Computed maximum zone-centre phonon frequency without LO shift and elastic constant C11 across crystals of three elements

For 9 crystals of three elements we calculated the maximum zone-centre phonon frequency without LO shift and elastic constant C11 with MACE-MPA-0 in MACE, and the results are in the table below.

| crystal | structure | max. phonon at Γ, no LO shift (cm⁻¹) | C11 (GPa) |
|---|---|---|---|
| Ge3Sn2Pb3 | P3m1 | 197.67 | 42.0 |
| InCuSn2 | P-6m2 | 150.98 | 62.9 |
| CdSnS3 | R-3 | 312.04 | 105.6 |
| Eu2ZnAl3 | R-3m | 264.80 | 112.5 |
| Ti6AgIr | Pm-3 | 255.39 | 178.4 |
| Fe6AuPt | P4/mmm | 208.94 | 194.5 |
| TiAlNi4 | F-43m | 374.08 | 230.6 |
| Hf5SnN8 | R-3m | 683.42 | 295.9 |
| NbAlCo2 | P4/mmm | 318.22 | 299.1 |

On the whole, the maximum zone-centre phonon frequency without LO shift and the elastic constant C11 go up together: a higher maximum zone-centre phonon frequency without LO shift tends to come with a higher elastic constant C11. CdSnS3 and Fe6AuPt go the other way. Although the maximum zone-centre phonon frequency without LO shift of CdSnS3 (312.04 cm⁻¹) is higher than that of Fe6AuPt (208.94 cm⁻¹), the elastic constant C11 of CdSnS3 (105.6 GPa) is lower than that of Fe6AuPt (194.5 GPa). CdSnS3 and NbAlCo2 have nearly the same maximum zone-centre phonon frequency without LO shift (312.04 cm⁻¹ and 318.22 cm⁻¹), but clearly different elastic constants C11 (105.6 GPa and 299.1 GPa). The highest maximum zone-centre phonon frequency without LO shift in the table belongs to Hf5SnN8 (683.42 cm⁻¹), the lowest maximum zone-centre phonon frequency without LO shift to InCuSn2 (150.98 cm⁻¹).